For 8 crystals of space group Pm that contain sulfur, the Poisson's ratio, transverse speed of sound and formation energy given below were calculated with PET-OMat-S+D3(BJ) in UPET.

| crystal | Poisson's ratio | transverse speed of sound (km/s) | formation energy (eV/atom) |
|---|---|---|---|
| Cd4Te2SeS | 0.3791 | 1.47 | −0.46 |
| MgCdHg2SeS3 | 0.3693 | 1.65 | −0.60 |
| Mg3Cd3Te4S2 | 0.3623 | 1.69 | −0.70 |
| Mn3HgSeS3 | 0.3837 | 1.72 | −0.48 |
| Mg3HgSeS3 | 0.3686 | 2.02 | −1.12 |
| Zn3HgSeS3 | 0.3319 | 2.13 | −0.63 |
| Sr2AlIn3S8 | 0.2666 | 2.33 | −1.26 |
| Sr2Al3InS8 | 0.2460 | 2.77 | −1.46 |

Crystals with a higher Poisson's ratio tend to have a higher formation energy as well. The trend does not hold for Mg3HgSeS3 relative to Zn3HgSeS3. The Poisson's ratio is higher for Mg3HgSeS3 (0.3686) than for Zn3HgSeS3 (0.3319), while the formation energy is lower for Mg3HgSeS3 (−1.12 eV/atom) than for Zn3HgSeS3 (−0.63 eV/atom). Although the Poisson's ratio is almost equal for the two crystals (0.3693 for MgCdHg2SeS3, 0.3686 for Mg3HgSeS3), they differ clearly in formation energy (−0.60 eV/atom against −1.12 eV/atom).

Whether every crystal listed here can actually be made is not settled by such calculations, and some are known only on paper.